This table gives calculated values of densities of states near the Fermi level for 9 crystals that contain scandium. The calculations were done with SCAN in GPAW 26.7.0. The crystal structures used here had already been relaxed with PBEsol, which is a different method. Unlike the other columns, the mean atomic mass is simply worked out from the formula of each crystal.

\begin{tabular}{lrr}
\hline
crystal & mean atomic mass (u) & DOS within 0.2 eV of the Fermi level (states/eV per atom) \\
\hline
ScInPd2 (Heusler) & 93.2 & 0.450 \\
Sc3PbC (Pm-3m) & 70.8 & 0.489 \\
ScSe (rock salt) & 62.0 & 0.565 \\
ScGaNi2 (Heusler) & 58.0 & 0.576 \\
ScTaH2 (Pmmm) & 57.0 & 0.308 \\
Sc3InN (Pm-3m) & 52.7 & 0.458 \\
Sc3InB (Pm-3m) & 52.1 & 0.795 \\
ScVSiGe (Pmc2\_1) & 49.2 & 0.350 \\
ScS (rock salt) & 38.5 & 0.486 \\
\hline
\end{tabular}

- Knowing the mean atomic mass of a crystal in this table tells us little about its density of states near the Fermi level.
- Of the crystals in the table, Sc3InB has the highest density of states near the Fermi level, at 0.795 states/eV per atom, and ScTaH2 has the lowest, at 0.308 states/eV per atom.
- ScGaNi2 and ScTaH2 have nearly the same mean atomic mass (58.0 u and 57.0 u), but their density of states near the Fermi level differs clearly: 0.576 states/eV per atom against 0.308 states/eV per atom.